For 10 crystals that contain scandium we calculated effective electron mass and band gap with SCAN, using VASP, and collected the results in the table. All structures used here come from a prior relaxation with PBEsol.

| crystal | structure | electron mass (mₑ) | band gap (eV) |
|---|---|---|---|
| ScAlO3 | R32 | 1.93 | 5.041 |
| ScBiH6 | Fm-3m | 1.24 | 2.060 |
| LaMgScO4 | I4mm | 0.64 | 3.231 |
| ScAlGaInO6 | R3 | 0.36 | 3.696 |
| ScAlInN3 | Cm | 0.32 | 2.413 |
| ScInN2 | Pmm2 | 0.29 | 1.796 |
| ScIn3O6 | R32 | 0.29 | 2.737 |
| ScAlBi2O6 | C2/m | 0.23 | 1.744 |
| ScAl2In3N6 | Cm | 0.22 | 1.566 |
| YScN2 | R-3m | 0.21 | 0.367 |

ScAlO3 tops the table in effective electron mass with 1.93 mₑ, while YScN2 comes last with 0.21 mₑ. The effective electron mass and the band gap tend to rise together: a larger effective electron mass usually comes with a larger band gap. The tendency does not hold for ScBiH6 and ScAlGaInO6. The effective electron mass of ScBiH6 is larger, at 1.24 mₑ against 0.36 mₑ, but its band gap is smaller: 2.060 eV against 3.696 eV.